### Table of elastic constant C12, elastic constant C11 and volume per atom for crystals that contain tin

The following entries cover 13 crystals that contain tin. Their elastic constant C12, elastic constant C11 and volume per atom are calculated values, obtained with PET-OMat-S in UPET.

| crystal | C12 (GPa) | C11 (GPa) | volume per atom (Å³) |
|---|---|---|---|
| ScRe5Sn2C2 (I4/mmm) | 245.3 | 355.8 | 14.83 |
| Co3Cu3Sn2 (R-3m) | 136.4 | 183.9 | 13.74 |
| Fe2CoSn (F-43m) | 119.0 | 189.9 | 13.31 |
| CdSnO2 (P4/mmm) | 88.9 | 153.9 | 15.14 |
| CoAg2Sn2 (P-6m2) | 72.3 | 143.7 | 19.32 |
| LiInAuSn (F-43m) | 50.8 | 45.9 | 21.08 |
| Mn5Sn3 (P6_3/mcm) | 48.1 | 107.9 | 17.18 |
| CrSn2 (P6_222) | 47.5 | 89.7 | 20.27 |
| Lu5Sn3 (P6_3/mcm) | 45.7 | 146.2 | 26.54 |
| Li2CuSn (F-43m) | 44.3 | 74.2 | 15.58 |
| InAgSn (P3m1) | 41.9 | 65.5 | 24.09 |
| Si2SnC3 (I-4m2) | 26.3 | 387.4 | 12.24 |
| CsRbSn2Br6 (P4/mmm) | 7.1 | 43.7 | 40.84 |

In this table the largest volume per atom belongs to CsRbSn2Br6 (40.84 Å³) and the smallest to Si2SnC3 (12.24 Å³). The elastic constant C11 and the volume per atom broadly move in opposite directions: where the former is higher, the latter is usually smaller. Compared with Li2CuSn, Lu5Sn3 has the higher elastic constant C11 (146.2 GPa against 74.2 GPa) and yet the larger volume per atom (26.54 Å³ against 15.58 Å³).